Computed lattice parameter a and band gap for crystals of space group Pmm2 that contain phosphorus

Using GPAW 26.7.0 with PW91, we computed the lattice parameter a and band gap of 6 crystals of space group Pmm2 that contain phosphorus, and the table reports the results.

```
crystal    a (Å)  band gap (eV)
GaIn3AsP3  4.164          0.212
AlGaSbP    4.132          0.265
AlInAsP    4.101          0.895
Al2AsP     3.972          1.425
AlGa3P4    3.913          1.586
InBAsP     3.627          0.000
```

For these crystals, knowing the lattice parameter a says little about the band gap. A mean band gap of 0.369 eV is found for the 3 crystals that contain indium, compared with 1.092 eV for the rest. Calculations with PW91 usually underestimate band gaps relative to measurement.